Results for crystals of space group Cm: volume per atom, formation energy and bulk modulus

The unnamed code was used with PBE to calculate the volume per atom, formation energy and bulk modulus of 11 crystals of space group Cm. The table gives the results. Unlike the other columns, the mean atomic mass is fixed by the formula. It was not calculated.

```
crystal     volume per atom (Å³)  mean atomic mass (u)  formation energy (eV/atom)  bulk modulus (GPa)
Na4SiGeO6                   13.9                  24.1                     −2.0545                  57
GaAlN2                      11.2                  31.2                     −0.9051                 183
YSc4AlN6                    11.6                  31.6                     −1.6376                 180
La2SiGeO7                   15.6                  44.6                     −2.8495                 105
Al3GaIn2P6                  22.6                  47.2                     −0.4527                  73
Al4SbAs2P                   24.3                  51.3                     −0.4094                  65
Ga4SbAs2P                   24.5                  72.7                     −0.2868                  58
Ge3Sn                       26.9                  84.1                      0.0354                  51
In4Br3Cl                    33.7                  91.8                     −0.7789                  11
In4SbAs2P                   30.4                  95.2                     −0.1858                  47
ZnHg2Te2S                   30.7                 125.6                     −0.2747                  41
```

GaAlN2 has the highest bulk modulus in the table, at 183 GPa. In4Br3Cl has the lowest, at 11 GPa. Where the volume per atom is larger, the bulk modulus is mostly lower. Al3GaIn2P6 is an exception. Its volume per atom is larger than that of Na4SiGeO6, 22.6 Å³ against 13.9 Å³. Yet its bulk modulus is higher, 73 GPa against 57 GPa. The mean bulk modulus is 125 GPa for the 4 crystals that contain aluminium. It is 53 GPa for the remaining ones.